Minimum optical phonon frequency and minimum direct gap in a set of crystals of space group P4/nmm

Calculations with rVV10 in the unnamed code provide the minimum optical phonon frequency and minimum direct gap of 11 crystals of space group P4/nmm, which are given in the table below.

```
crystal    min. optical phonon at Γ (cm⁻¹)  minimum direct gap (eV)
Pb2SeS                                16.4                     0.36
CdSnBr4                              −53.9                     0.52
PbSe                                  46.3                     0.69
PbS                                   54.8                     0.93
ZnGeSn2O4                           −110.2                     0.99
MgSnS2                               −84.0                     1.04
GeSnBr4                              −67.0                     1.37
SnPbBr4                              −40.9                     1.57
PbO                                   81.2                     1.99
SnO                                  107.8                     2.03
SnPbCl4                              −54.2                     2.24
```

Knowing the minimum direct gap of a crystal in this table does not allow a reliable estimate of its minimum optical phonon frequency. Consider the series PbO 81.2 cm⁻¹, PbS 54.8 cm⁻¹, PbSe 46.3 cm⁻¹. Only one element differs from step to step, each time the next one down its group, and the minimum optical phonon frequency becomes smaller at each step. A mean minimum optical phonon frequency of −43.2 cm⁻¹ is found for the 7 crystals that contain tin, compared with 49.7 cm⁻¹ for the rest.

A negative number in this phonon table stands for an imaginary frequency. It indicates that the crystal is not stable in the structure considered.